For this screening we calculated the minimum direct gap and effective hole mass of 13 crystals that contain molybdenum using PBE as implemented in GPAW, and the results are collected in the table. The crystal structures were relaxed beforehand with PBE+D3(BJ). One column, the mean atomic mass, is simply worked out from the formula rather than calculated.

\begin{tabular}{lrrr}
\hline
crystal & minimum direct gap (eV) & hole mass (mₑ) & mean atomic mass (u) \\
\hline
WMoO4 (Cm) & 1.4 & 0.5 & 57.30 \\
WMoS4 (P-6m2) & 1.5 & 0.7 & 68.01 \\
WMo3S8 (Pmm2) & 1.4 & 0.7 & 60.68 \\
MoS2 (P6\_3/mmc) & 1.7 & 0.7 & 53.36 \\
WMo3S8 (P-6m2) & 1.6 & 0.7 & 60.68 \\
WMoSe2S2 (P-6m2) & 1.2 & 0.8 & 83.64 \\
W2MoSe3S3 (Cm) & 1.2 & 0.8 & 88.52 \\
MoSeS (P-6m2) & 0.8 & 0.8 & 68.99 \\
W3MoSe4S4 (Pm) & 1.2 & 0.8 & 90.97 \\
MoSeS (R3m) & 1.6 & 0.8 & 68.99 \\
WMoSe4 (P-6m2) & 1.3 & 0.9 & 99.28 \\
WMoSe4 (P-3m1) & 1.3 & 0.9 & 99.28 \\
WMoTeSe3 (Pmc2\_1) & 1.0 & 1.0 & 107.38 \\
\hline
\end{tabular}

At the top of the range, the minimum direct gap of MoS2 is largest, at 1.7 eV. At the bottom sits MoSeS (P-6m2), with 0.8 eV. On the whole, the mean atomic mass and the minimum direct gap run against each other: where the mean atomic mass is higher, the minimum direct gap tends to be smaller. An exception to this trend shows up with WMoSe4 (P-6m2) and MoSeS (P-6m2). Although WMoSe4 (P-6m2) has the higher mean atomic mass of the two (99.28 u against 68.99 u), its minimum direct gap is larger, at 1.3 eV against 0.8 eV. The calculations cover every crystal listed, but they don't show whether each one can be made, and some exist only on paper so far.